The following table gives calculated values for 18 crystals that contain oxygen: the refractive index and shear modulus, obtained with PBEsol in the unnamed code.

| crystal | structure | long-wavelength refractive index | shear modulus (GPa) |
|---|---|---|---|
| TiO2 | P4_2/mnm | 2.808 | 112.0 |
| BaSrTi2O6 | Fm-3m | 2.553 | 117.4 |
| AlGaCu2O4 | P2/c | 2.425 | 72.0 |
| Ti3GeN4O2 | P1 | 2.346 | 30.6 |
| NbAsO4 | P-1 | 2.345 | 38.3 |
| LaTaO4 | Cmc2_1 | 2.271 | 70.0 |
| Y5In3O12 | P1 | 2.146 | 60.5 |
| BaCaSn2O6 | P4/mmm | 2.134 | 87.6 |
| TiGe3N4O2 | P1 | 2.132 | 47.2 |
| Zn2AlInO5 | P6_3/mmc | 2.061 | 55.7 |
| MgTa2O6 | C2/m | 2.040 | 48.3 |
| SnSiO4 | Cmmm | 2.033 | 128.8 |
| ZnAlInO4 | Imma | 2.032 | 78.4 |
| ZrHfGe2O8 | Cm | 2.027 | 58.7 |
| Sr4GeSnO8 | C2/m | 2.014 | 71.3 |
| Be4SO3 | P-43m | 1.984 | 113.9 |
| ScGaSiGeO7 | P1 | 1.933 | 62.5 |
| SiO2 | P4_12_12 | 1.507 | 39.5 |

With 128.8 GPa, the shear modulus of SnSiO4 is the highest in the table. The shear modulus of Ti3GeN4O2, 30.6 GPa, is the lowest. The shear modulus does not rise or fall with the refractive index in any consistent manner here. A mean shear modulus of 95.9 GPa is found for the 3 crystals that contain tin, against 67.0 GPa for the remaining ones.

Some of these crystals exist only on paper, and calculations like these do not show which of them can be made.